For 11 crystals of space group Imm2 we tabulate the band gap on the k-point mesh and net spin moment per atom. These are computed results, obtained with r2SCAN using VASP 6.6.1. Before these calculations, the structures were relaxed using PBE+U, which is not the method used for the values here. Gaps under 0.1 eV are given as zero.

```
crystal       gap on the k-point mesh (eV)  net moment per atom (μB)
TaNbFe2O8                             1.66                      0.00
Rb2Fe2As2O7                           2.34                      0.00
VNi4GeO8                              0.35                      0.07
Li2CrFeF7                             0.51                      0.09
VTlCu6O8                              0.00                      0.23
Nb2VFeO8                              0.37                      0.25
Ni2W2Pb4O13                           0.00                      0.27
Cs2V2Bi2O7                            0.38                      0.31
Fe2Pb4Bi2O13                          0.00                      0.38
SrCaV4O8                              0.22                      0.57
Cs2Mn2Sb2O7                           0.00                      0.61
```

As a general trend, a crystal with a larger net spin moment per atom tends to have a smaller band gap on the k-point mesh. The trend does not hold for Cs2V2Bi2O7 and VTlCu6O8. Although the net spin moment per atom of Cs2V2Bi2O7 is larger (0.31 μB against 0.23 μB), its band gap on the k-point mesh of 0.38 eV is larger than the 0.00 eV of VTlCu6O8. Another counter-example is given by SrCaV4O8 and Ni2W2Pb4O13. Although SrCaV4O8 has a larger net spin moment per atom (0.57 μB, against 0.27 μB for Ni2W2Pb4O13), its band gap on the k-point mesh of 0.22 eV is larger than the 0.00 eV found for Ni2W2Pb4O13.